Crystals of space group R-3m that contain tellurium compared by mean nearest-neighbour distance and lattice parameter c

Using GPAW and the WC method, we computed the mean nearest-neighbour distance and lattice parameter c for 7 crystals of space group R-3m that contain tellurium, and the table gathers them in one place. The mean atomic mass was not computed in the calculations but derived from the formula.

| crystal | mean atomic mass (u) | mean nearest-neighbour distance (Å) | c (Å) |
|---|---|---|---|
| RbBiTe2 | 137 | 3.2606 | 25.449 |
| BaSnTe2 | 128 | 3.2684 | 23.269 |
| TlBiTe2 | 167 | 3.1842 | 22.973 |
| BaBeTe2 | 100 | 2.9619 | 22.264 |
| BaHgTe2 | 148 | 3.1838 | 21.961 |
| Ga2TeS | 75 | 2.7105 | 19.074 |
| MgTe2 | 93 | 2.8306 | 16.546 |

As a rule of thumb, the lattice parameter c follows the mean nearest-neighbour distance here. A crystal whose mean nearest-neighbour distance is larger mostly has a lattice parameter c that is larger. The tendency does not hold everywhere. Compared with RbBiTe2, BaSnTe2 has a larger mean nearest-neighbour distance (3.2684 Å against 3.2606 Å) but a smaller lattice parameter c (23.269 Å against 25.449 Å). The lattice parameter c ranges from 16.546 Å for MgTe2 up to 25.449 Å for RbBiTe2.